### Comparing distance to the site's neighbours, change in volume per atom and maximum gap near the Fermi level across point defects in crystals that contain aluminium

For 10 point defects in crystals that contain aluminium, the distance to the site's neighbours, change in volume per atom and maximum gap near the Fermi level were calculated with r2SCAN. The calculations were done in the unnamed plane-wave code. The table shows the results.

| crystal | crystal structure | defect | mean distance to neighbours (Å) | change in volume (%) | max. gap near the Fermi level (eV) |
|---|---|---|---|---|---|
| Al2Ru | Fddd | 6.25% Si | 2.610 | -0.439 | 0.368 |
| Al6Ge5 | R-3c | Si-doped, cell of 66 atoms | 2.574 | -0.129 | 0.656 |
| Al4SbAs3 | P-42m | 12.5% Si, +1.5% biaxial strain in the (001) plane | 2.519 | -0.435 | 0.276 |
| AlInP2 | P3m1 | Mg-doped, cell of 32 atoms | 2.517 | 0.770 | 1.867 |
| AlGa3P4 | P-4m2 | Si-doped, cell of 32 atoms | 2.394 | 0.546 | 1.490 |
| ScAlN2 | Cm | Pb-doped, cell of 36 atoms | 2.281 | 3.488 | 1.397 |
| Sr2NbAlO6 | Fm-3m | Cl-doped, cell of 40 atoms | 2.263 | 3.593 | 3.281 |
| MgAl2O4 | Cmcm | 4.17% S | 2.187 | 4.532 | 5.368 |
| YScAlInO6 | R3 | Sn-doped, cell of 40 atoms | 2.060 | 2.964 | 3.516 |
| CaAl2O4 | P2_1/m | Ti-doped, cell of 56 atoms | 1.996 | 1.266 | 3.636 |

Of all crystals in the table, MgAl2O4 with 4.17% S has the largest change in volume per atom, at 4.532 %. Al2Ru with 6.25% Si has the smallest change in volume per atom, at -0.439 %. The columns for maximum gap near the Fermi level and change in volume per atom show a trend. The change in volume per atom mostly increases as the maximum gap near the Fermi level increases.

Comparing Mg-doped AlInP2 and Pb-doped ScAlN2 shows an exception. The maximum gap near the Fermi level is larger for Mg-doped AlInP2 (1.867 eV) than for Pb-doped ScAlN2 (1.397 eV). The change in volume per atom, however, is smaller for Mg-doped AlInP2 (0.770 %) than for Pb-doped ScAlN2 (3.488 %). The 4 crystals that contain oxygen have a mean change in volume per atom of 3.089 %. The other crystals have a mean change in volume per atom of 0.633 %.